For 12 films that contain bismuth, the work function and surface energy were calculated with PBEsol using the unnamed code, and the results are given below.

\begin{tabular}{lrrrr}
\hline
crystal & crystal structure & film & work function (eV) & surface energy (J/m²) \\
\hline
Na3Bi(0001) & P6\_3/mmc & 11.2 Å & 3.73 & 0.4 \\
InBi(010) & Immm & 18.6 Å & 4.15 & 0.4 \\
SnBi(001) & Cmce & 6.5 Å & 3.94 & 0.4 \\
GaBi(110) & zinc blende & 6.7 Å & 4.25 & 0.4 \\
Bi2Sb2Te5S(010) & Cm & 6.4 Å & 4.58 & 0.4 \\
FeBi2(101) & I4/mcm & 6.5 Å & 4.15 & 0.5 \\
EuIn2Bi2(10-10) & P-3m1 & 9.2 Å & 4.07 & 0.5 \\
HoBi(001) & rock salt & 6.3 Å & 4.58 & 0.6 \\
RbFe2Bi2(101) & I4/mmm & 7.0 Å & 3.12 & 0.7 \\
BiFeO3(11-20) & R3c & 5.5 Å & 4.00 & 0.7 \\
ThBi2(100) & P4/nmm & 9.0 Å & 4.58 & 1.0 \\
YNiBi(110) & half-Heusler & 13.5 Å & 3.58 & 1.3 \\
\hline
\end{tabular}

Comparing work function with surface energy for these crystals gave no clear tendency in either direction.